We calculated the effective electron mass and formation energy of 14 crystals of space group Cm with PBE, using Quantum ESPRESSO, and collected the results in this table.

\begin{tabular}{lrr}
\hline
crystal & electron mass (mₑ) & formation energy (eV/atom) \\
\hline
Ba3PbS2O10 & 1.42 & -2.12 \\
Sc2AlIn2BN6 & 0.24 & -0.79 \\
Al2Ga2InAs5 & 0.04 & -0.37 \\
Sc3GaInN5 & 0.47 & -1.04 \\
AlGa3Se6 & 0.18 & -0.55 \\
YSc4B2N7 & 1.27 & -1.23 \\
Ga2InN3 & 0.09 & -0.22 \\
Ga7InAs3P5 & 0.05 & -0.36 \\
Sc2Al3InN6 & 0.54 & -1.03 \\
Zn2CdSe2S & 0.10 & -0.69 \\
Y2In3BN6 & 0.16 & -0.39 \\
CsRbNa2H4O4 & 0.52 & -1.25 \\
Al3Ga3In2N8 & 0.17 & -0.60 \\
Na2Bi2TeS3 & 0.21 & -0.68 \\
\hline
\end{tabular}

On the whole, a larger effective electron mass goes along with a lower formation energy in this table. AlGa3Se6 and Zn2CdSe2S go against the trend. With 0.18 mₑ against 0.10 mₑ, AlGa3Se6 has the larger effective electron mass, yet its formation energy of −0.55 eV/atom is higher than the −0.69 eV/atom of Zn2CdSe2S. The largest effective electron mass in the table belongs to Ba3PbS2O10, at 1.42 mₑ, and the smallest effective electron mass belongs to Al2Ga2InAs5, at 0.04 mₑ.